### Films that contain tin: electron affinity, band gap and ionisation energy

For each of 11 films that contain tin, the table gives electron affinity, band gap and ionisation energy. These are HSE06@PBE results obtained with GPAW. Geometry relaxation was done separately, with PBE.

```
crystal          crystal structure                    film  electron affinity (eV)  band gap (eV)  ionisation energy (eV)
SnF2(001)                 P4_12_12                   6.3 Å                    2.43          3.829                    6.26
Si4GeSn(100)                  Imm2         4.0 Å, H-capped                    2.91          2.260                    5.17
Si2Sn(010)                    Imm2         6.2 Å, H-capped                    3.45          1.715                    5.16
Ge2SnTe2Se(010)                 Cm                   8.5 Å                    3.75          1.196                    4.95
GeSn2Te2Se(010)             P2_1/m                   8.7 Å                    3.85          0.960                    4.81
Zr2SnO6(010)                     –  8 Å, Sn at the surface                    3.92          3.258                    7.17
SiSnC2(11-20)                 P3m1                   8.4 Å                    4.29          1.012                    5.30
SnS2(001)                    Fd-3m                   7.9 Å                    4.83          1.825                    6.65
SnSe2(001)                   Fd-3m                   8.3 Å                    5.16          1.025                    6.18
Cd2SnO4(010)                  Pbam                  15.2 Å                    5.38          1.734                    7.12
SnO2(100)                      I-4                  10.0 Å                    5.92          3.390                    9.31
```

Of the crystals listed, SnF2(001) has the largest band gap and GeSn2Te2Se(010) the smallest. Ionisation energy and band gap tend to rise together: where ionisation energy is higher, band gap is mostly larger. One exception: Zr2SnO6(010), with ionisation energy 7.17 eV, has a band gap of 3.258 eV, while SnF2(001), with ionisation energy 6.26 eV, has 3.829 eV. So Zr2SnO6(010) has the higher ionisation energy but its band gap is smaller. Likewise, SiSnC2(11-20) has a higher ionisation energy than Si2Sn(010) (5.30 eV against 5.16 eV) and still a smaller band gap (1.012 eV against 1.715 eV). Crystals that contain selenium (3 of them) average 1.060 eV in band gap. The remaining crystals average 2.378 eV.